### Point defects in crystals that contain tellurium: change in volume per atom, substitution energy and distance to the site's neighbours

We consider 10 point defects in crystals that contain tellurium. Their change in volume per atom, substitution energy and distance to the site's neighbours were calculated with the unnamed code at the PBEsol level and are listed below.

| crystal | crystal structure | defect | change in volume (%) | substitution energy (eV) | mean distance to neighbours (Å) |
|---|---|---|---|---|---|
| CdCu2GeTe4 | I-42m | As-doped, cell of 32 atoms | -1.7 | 0.52 | 2.427 |
| Cd3Hg3Te5S | Cm | Au-doped, cell of 36 atoms | -1.1 | 0.80 | 2.652 |
| Ga2Ag2TeSe3 | Fmm2 | Zn-doped, cell of 32 atoms | -0.6 | 0.12 | 2.492 |
| ZnAg2GeTe4 | I-4 | V-doped, cell of 32 atoms | -0.6 | 0.35 | 2.551 |
| TaCu3Te4 | P-43m | Bi-doped, cell of 32 atoms | -0.1 | 1.72 | 2.692 |
| Cu2GeTeS2 | Imm2 | P-doped, cell of 30 atoms | 0.0 | 0.90 | 2.244 |
| In3AgP2Te2 | P-4m2 | S-doped, cell of 32 atoms | 0.9 | -0.06 | 2.651 |
| NiTe | NiAs type | Ga-doped, +0.5% biaxial strain in the (0001) plane, cell of 32 atoms | 1.0 | 0.79 | 2.712 |
| ZnTe | zinc blende | Sc-doped, cell of 32 atoms | 2.1 | -0.12 | 2.792 |
| ZnCd2Te3 | Imm2 | In-doped, cell of 30 atoms | 2.6 | 0.97 | 2.911 |

On the whole, the crystals with the larger distance to the site's neighbours are also those with the larger change in volume per atom. Not every pair follows this pattern. For Au-doped Cd3Hg3Te5S the distance to the site's neighbours is 2.652 Å and for P-doped Cu2GeTeS2 it is 2.244 Å, so Au-doped Cd3Hg3Te5S has the larger distance to the site's neighbours, yet the change in volume per atom of Au-doped Cd3Hg3Te5S, -1.1 %, is smaller than the 0.0 % of P-doped Cu2GeTeS2. For the 3 crystals that contain germanium, the distance to the site's neighbours averages 2.407 Å, against 2.700 Å for the other crystals. The energies listed are for neutral defects, where atoms are exchanged with the pure elements.